Summary of lattice parameter c and mean nearest-neighbour distance for crystals of space group Pmm2 that contain selenium

For 12 crystals of space group Pmm2 that contain selenium, the lattice parameter c and mean nearest-neighbour distance were calculated with r2SCAN+D3(BJ) in GPAW 26.7.0. The results are given in the following table. The values of mean atomic mass were taken from the formulas and are not outputs of the calculations.

```
crystal       c (Å)  mean nearest-neighbour distance (Å)  mean atomic mass (u)
Zn2Be2TeSe3    5.53                                2.322                    64
ZnBeTeSe       5.64                                2.369                    70
ZnBe2CdTeSe3   5.67                                2.359                    70
VMo3Se8        5.74                                2.505                    81
NbW3Se8        5.78                                2.535                   106
NbW2MoSe8      5.78                                2.533                    99
NbWMo2Se8      5.79                                2.535                    92
NbMo3Se8       5.79                                2.535                    84
TiW2MoSe8      5.81                                2.527                    95
Be2Cd2TeSe3    5.92                                2.383                    76
MgHgTeSe       6.15                                2.660                   108
CdHgTeSe       6.29                                2.706                   130
```

As a rule, though not without exceptions, the crystals with the larger mean nearest-neighbour distance are also those with the higher mean atomic mass. The tendency is not followed by NbWMo2Se8 and NbW2MoSe8. Here NbWMo2Se8 has the larger mean nearest-neighbour distance, 2.535 Å compared with 2.533 Å, while its mean atomic mass of 92 u is lower than the value of 99 u for NbW2MoSe8.